Calculated change in volume per atom, maximum gap near the Fermi level and distance to the site's neighbours for strontium-doped crystals

The table lists change in volume per atom, maximum gap near the Fermi level and distance to the site's neighbours for 9 strontium-doped crystals. We compute every value with PBE, running GPAW.

```
crystal,crystal structure,defect,change in volume (%),max. gap near the Fermi level (eV),mean distance to neighbours (Å)
BaNa2Si4,Ima2,"Sr-doped, cell of 28 atoms",-1.5,0.75,3.5937
CsRbCl2,P4/mmm,"Sr-doped, +2% biaxial strain in the (001) plane, cell of 32 atoms",0.8,4.47,3.2361
KZnP,P6_3/mmc,"Sr-doped, −1% biaxial strain in the (0001) plane, cell of 24 atoms",-1.6,0.79,3.3898
NaLiC2,C2,"Sr-doped, cell of 24 atoms",2.0,2.79,3.0238
CsKF2,P4/mmm,"Sr-doped, cell of 32 atoms",-0.2,4.77,2.4841
NaH,I4/mmm,"Sr-doped, +1% biaxial strain in the (001) plane, cell of 32 atoms",2.7,3.12,2.4802
Rb2CaSnCl6,R3,"Sr-doped, cell of 30 atoms",1.1,1.99,2.9294
NaYS2,R-3m,"Sr-doped, cell of 28 atoms",0.6,2.21,2.9437
K2AgAs,Cmcm,"Sr-doped, cell of 32 atoms",-0.5,0.99,3.7470
```

When the distance to the site's neighbours goes up, the change in volume per atom mostly goes down. Sr-doped NaLiC2 breaks this: its distance to the site's neighbours is 3.0238 Å against 2.4841 Å for Sr-doped CsKF2, so it has the larger distance to the site's neighbours, yet its change in volume per atom of 2.0 % is larger than the -0.2 % of Sr-doped CsKF2. If we split the table, the 3 crystals that contain potassium average -0.8 % in change in volume per atom, while the rest average 1.0 %. If we scan the change in volume per atom column, Sr-doped NaH comes out on top and Sr-doped KZnP ends up at the bottom.